The data set covers 8 point defects in crystals that contain copper. For each of them the table gives the distance to the site's neighbours and change in volume per atom, calculated with optPBE-vdW in VASP.

| crystal | crystal structure | defect | mean distance to neighbours (Å) | change in volume (%) |
|---|---|---|---|---|
| CuIrGeS4 | Imma | Si-doped, cell of 28 atoms | 2.365 | −1.25 |
| Cu2ZnSnSe4 | I-42m | 6.25% Ge | 2.511 | 0.00 |
| Mg2GaCuSe4 | I-42m | As-doped, cell of 40 atoms | 2.510 | 0.28 |
| Ga3CuAs2Te2 | P-4m2 | S-doped, cell of 32 atoms | 2.548 | 0.41 |
| CuBS2 | I-42d | Zn-doped, cell of 40 atoms | 2.345 | 0.50 |
| CuAgHgGeTe4 | I-4 | In-doped, cell of 32 atoms | 2.838 | 0.95 |
| HfCu2Te3 | C2/m | Ag-doped, cell of 24 atoms | 2.890 | 1.49 |
| MgCu2SiS4 | Pmn2_1 | Sb-doped, cell of 32 atoms | 2.554 | 3.60 |

In this table Sb-doped MgCu2SiS4 reaches the largest change in volume per atom, 3.60 %, while Si-doped CuIrGeS4 has the smallest change in volume per atom, −1.25 %. I see a tendency for crystals with a larger change in volume per atom to have a larger distance to the site's neighbours too, with some exceptions. Against this tendency, the distance to the site's neighbours of Zn-doped CuBS2 (2.345 Å) is smaller than that of Cu2ZnSnSe4 with 6.25% Ge (2.511 Å), although Zn-doped CuBS2 has a larger change in volume per atom (0.50 % against 0.00 %).